## Results for crystals of space group Immm: volume per atom, shear modulus and longitudinal speed of sound

This memo reports the volume per atom, shear modulus and longitudinal speed of sound of 8 crystals of space group Immm. All values were calculated with PET-MAD-S 1.6 using UPET.

```
crystal    volume per atom (Å³)  shear modulus (GPa)  longitudinal speed of sound (km/s)
ZrHfB4                   10.030                  202                               7.312
Ti2VC3                    9.821                  164                               9.421
Ti3V2N5                   9.172                  131                               8.886
Y2In3N5                  13.445                   95                               6.270
VPd2                     14.090                   79                               5.283
Cd3Se2S                  22.000                   32                               4.120
Cd2HgF6                  13.404                   31                               4.496
Ba3Al2In2                36.695                   16                               3.245
```

As a rule, though not without exceptions, the crystals with the higher shear modulus are also those with the higher longitudinal speed of sound. One exception is ZrHfB4, compared with Ti2VC3. Although the shear modulus of ZrHfB4 is higher (202 GPa against 164 GPa), its longitudinal speed of sound (7.312 km/s) is lower than that of Ti2VC3 (9.421 km/s). At 202 GPa, the shear modulus of ZrHfB4 is the highest in this set. That of Ba3Al2In2, at 16 GPa, is the lowest.